**Overview of the minimum direct gap and effective hole mass of crystals of space group P3m1**

The table below lists the minimum direct gap and effective hole mass of 10 crystals of space group P3m1, which I calculated with GLLB-SC in GPAW. All calculations used structures that had previously been relaxed with rev-vdW-DF2. I derived the mean atomic mass from the chemical formula, not from the calculations.

```
crystal      mean atomic mass (u)  minimum direct gap (eV)  hole mass (mₑ)
GeBi3SbTe7                    143                     0.71           0.099
GeBi3SbSe7                    115                     0.62           0.203
ZnPbSe2                       108                     1.55           0.592
WMoTeSe3                      107                     1.13           1.218
GeBi3SbS7                      87                     1.17           0.462
AlInTeSe                       87                     1.14           0.359
Ge2SbAsSe5                     82                     0.42           0.184
Zr3Hf2Se3S7                    73                     1.83           0.401
HfSn2SeS5                      73                     1.98           0.599
Zr2SeS3                        60                     1.99           0.388
```

The mean atomic mass and the minimum direct gap mostly move in opposite directions in this table: a higher mean atomic mass usually goes with a smaller minimum direct gap. This does not hold for ZnPbSe2 and Ge2SbAsSe5. Although the mean atomic mass of ZnPbSe2 is higher (108 u compared with 82 u), its minimum direct gap of 1.55 eV is larger than the 0.42 eV of Ge2SbAsSe5.